Let's start with the table. It holds the maximum zone-centre phonon frequency without LO shift, basal-plane lattice thermal conductivity at 300 K and formation energy of 15 crystals of four elements, all computed with PET-MAD-S 1.6 in UPET 0.3.1.

```
crystal,structure,"max. phonon at Γ, no LO shift (cm⁻¹)",basal-plane lattice thermal conductivity at 300 K (W/(m K)),formation energy (eV/atom)
Cu2AgPSe4,I-42m,353.70,1,-0.203
Cu2AgAsSe4,I-42m,229.02,1,-0.171
Rb2Mg2SbP,P4mm,296.50,3,-0.746
K2Mg2SbP,P4mm,306.49,4,-0.768
ScAlGaN3,P3m1,740.65,11,-1.264
ZnCdSeS,R3m,298.49,11,-0.858
In6SbAs3P2,P3m1,314.63,13,-0.324
LuScInN3,I4mm,584.73,15,-1.418
Al2GaSb2As,I-4m2,349.54,28,-0.341
Al7Sb2As4P,R3m,432.55,36,-0.489
ScAl2InN4,I-4,704.28,40,-1.272
Al3Ga2As3P2,R3m,439.68,42,-0.577
YAl2GaN4,P-42m,731.25,47,-1.232
ScAl2GaN4,P-42m,726.78,80,-1.383
Al2GaInN4,P3m1,791.00,104,-0.942
```

Averaged over the 8 crystals that contain aluminium, the basal-plane lattice thermal conductivity at 300 K is 48 W/(m K). Over the remaining crystals it is 7 W/(m K). The basal-plane lattice thermal conductivity at 300 K and the maximum zone-centre phonon frequency without LO shift mostly go up together here. Where the basal-plane lattice thermal conductivity at 300 K is higher, the maximum zone-centre phonon frequency without LO shift is usually higher too. One pair that breaks the pattern is Al3Ga2As3P2 and ScAlGaN3. The basal-plane lattice thermal conductivity at 300 K of Al3Ga2As3P2 is 42 W/(m K) and that of ScAlGaN3 is 11 W/(m K), yet the maximum zone-centre phonon frequency without LO shift of Al3Ga2As3P2, 439.68 cm⁻¹, is lower than the 740.65 cm⁻¹ of ScAlGaN3. The same thing happens with ZnCdSeS and Cu2AgPSe4. ZnCdSeS has a higher basal-plane lattice thermal conductivity at 300 K than Cu2AgPSe4 (11 W/(m K) versus 1 W/(m K)), and still its maximum zone-centre phonon frequency without LO shift is lower, 298.49 cm⁻¹ compared with 353.70 cm⁻¹.